Results for crystals that contain germanium: net spin moment per atom and volume per atom

We calculated the net spin moment per atom and volume per atom of 9 crystals that contain germanium with PBE+U, running VASP, and the values are set out in the table below.

| crystal | net moment per atom (μB) | volume per atom (Å³) |
|---|---|---|
| Mn3GeO5 (P-42_1m) | 0.00 | 12.75 |
| NaMnGeO4 (Cmcm) | 0.57 | 11.97 |
| RbVGeO4 (Pna2_1) | 0.29 | 18.09 |
| YMnGe2O7 (Cmme) | 0.00 | 11.65 |
| EuNi4Ge2 (P4_2/mnm) | 1.02 | 14.79 |
| LiMnGeO4 (P2_1/m) | 0.00 | 10.76 |
| EuAl2GeSn (Pnma) | 1.41 | 25.44 |
| Gd2Pd3Ge2 (Pmma) | 2.10 | 20.43 |
| BaNiGeO4 (P2_12_12_1) | 0.00 | 15.47 |

Where the net spin moment per atom was larger, the volume per atom was mostly larger too. One exception was NaMnGeO4: its net spin moment per atom was larger than that of BaNiGeO4 (0.57 μB against 0.00 μB), yet its volume per atom, 11.97 Å³, was smaller than the 15.47 Å³ of BaNiGeO4. For the 6 crystals that contain oxygen, the mean net spin moment per atom was 0.14 μB. For the rest of the table it was 1.51 μB.